**Computed work function and surface energy for films with (100) faces that contain nitrogen**

With PBE in GPAW, the work function and surface energy were calculated for 7 films with (100) faces that contain nitrogen, and the table collects the results.

| crystal | crystal structure | film | work function (eV) | surface energy (J/m²) |
|---|---|---|---|---|
| Zr3Ti2N5(100) | C2/m | 14.2 Å | 2.8 | 1.70 |
| TiMoN(100) | I-4m2 | 4.2 Å | 3.7 | 1.72 |
| YInN2(100) | P4/nmm | 5.2 Å | 3.8 | 1.91 |
| YSc2In2N5(100) | C2/m | 9.5 Å | 5.0 | 1.99 |
| TaNbN(100) | P4/nmm | 4.7 Å | 3.8 | 2.43 |
| TaNbN2(100) | Amm2 | 10.3 Å | 4.2 | 3.00 |
| TaMoN(100) | P4/nmm | 4.6 Å | 4.1 | 3.08 |

The surface energy of TaMoN(100), 3.08 J/m², is the highest in the table, and that of Zr3Ti2N5(100), 1.70 J/m², is the lowest. Where the surface energy is higher, the work function is mostly larger too. The tendency does not hold for TaMoN(100) and YSc2In2N5(100): the surface energy of TaMoN(100) is higher (3.08 J/m² against 1.99 J/m²), but its work function, 4.1 eV, is smaller than that of YSc2In2N5(100), 5.0 eV.